The table lists the densities of states near the Fermi level of 10 crystals of space group R3m, calculated with r2SCAN+rVV10 in VASP 6.6.1. Structures: relaxed with rev-vdW-DF2 before these calculations. The mean atomic mass is not a calculated result. It follows from the formula.

\begin{tabular}{lrr}
\hline
crystal & mean atomic mass (u) & DOS within 0.2 eV of the Fermi level (states/eV per atom) \\
\hline
Si4Ge2PbC3 & 50 & 0.13 \\
NiPt3Te4 & 144 & 0.46 \\
Si3Sn2C5 & 38 & 0.14 \\
Ga2TeSe2 & 85 & 0.27 \\
In2GeTe3S & 102 & 0.21 \\
GaInSbN & 80 & 0.20 \\
PdPtTeS & 115 & 0.54 \\
NiPt3Se4 & 120 & 0.53 \\
Ge3C2 & 48 & 0.17 \\
NiPt3S4 & 97 & 0.54 \\
\hline
\end{tabular}

In the series NiPt3S4 0.54 states/eV per atom, NiPt3Se4 0.53 states/eV per atom, NiPt3Te4 0.46 states/eV per atom, one element moves down its group, and the density of states near the Fermi level falls at each step. Mean atomic mass and density of states near the Fermi level mostly rise together: a higher mean atomic mass usually means a higher density of states near the Fermi level. Counterexample: NiPt3Te4 and NiPt3S4. Mean atomic mass: 144 u and 97 u. Density of states near the Fermi level: 0.46 states/eV per atom and 0.54 states/eV per atom. So NiPt3Te4 has the higher mean atomic mass and yet the lower density of states near the Fermi level.